Values of formation energy and density of states near the Fermi level were computed with PBEsol in Quantum ESPRESSO 7.5 for 9 crystals of two elements. They are listed below.

```
crystal,structure,formation energy (eV/atom),DOS within 0.2 eV of the Fermi level (states/eV per atom)
ZrV2,cubic Laves,0.042,1.9
Ta4V,Fmmm,0.037,1.4
AgMo4,I4/mmm,0.334,0.9
Fe2Pt,I4/mmm,-0.070,0.9
Ni3Cu4,I4/mmm,0.017,0.9
Nb2S5,P2/m,-0.642,0.6
Al7Cu,Pmmm,-0.021,0.4
MgAg2,Cmcm,-0.189,0.3
LiB,P6_3/mmc,-0.126,0.2
```

The highest formation energy in the table is that of AgMo4, 0.334 eV/atom, and the lowest is that of Nb2S5, −0.642 eV/atom. A higher density of states near the Fermi level usually goes together with a higher formation energy in this table. The trend is broken by Ta4V and AgMo4. With 1.4 states/eV per atom, Ta4V has a higher density of states near the Fermi level than AgMo4 with 0.9 states/eV per atom, but the formation energy of Ta4V (0.037 eV/atom) is lower than that of AgMo4 (0.334 eV/atom).